### Crystals of space group Imm2: effective hole mass and band gap

The table lists the effective hole mass and band gap of 8 crystals of space group Imm2, calculated with LDA in GPAW 26.7.0. Prior to these calculations, all structures were relaxed with r2SCAN. Unlike the other columns, the mean atomic mass is determined by the formula alone and was not calculated.

| crystal | mean atomic mass (u) | hole mass (mₑ) | band gap (eV) |
|---|---|---|---|
| Al3AsP2 | 36.30 | 0.341 | 1.35 |
| Zn2BeSe2S | 54.96 | 0.317 | 1.87 |
| Ga3AsP2 | 57.67 | 0.172 | 1.18 |
| BeCd2SeS2 | 62.82 | 0.303 | 1.32 |
| MgCd2SeS2 | 65.37 | 0.352 | 1.29 |
| ZnCd2SeS2 | 72.22 | 0.222 | 0.82 |
| Zn3Te2Se | 88.39 | 0.168 | 0.83 |
| Al2InSb3 | 89.01 | 0.102 | 0.59 |

A higher mean atomic mass is, for most entries, accompanied by a smaller band gap. Zn2BeSe2S and Al3AsP2 run counter to this tendency. With 54.96 u, Zn2BeSe2S has a higher mean atomic mass than Al3AsP2 with 36.30 u, but a larger band gap: 1.87 eV compared with 1.35 eV. The band gap ranges from 0.59 eV for Al2InSb3 to 1.87 eV for Zn2BeSe2S.

Not all of these crystals are necessarily makeable, and calculations of this kind do not decide the matter. Some exist only on paper.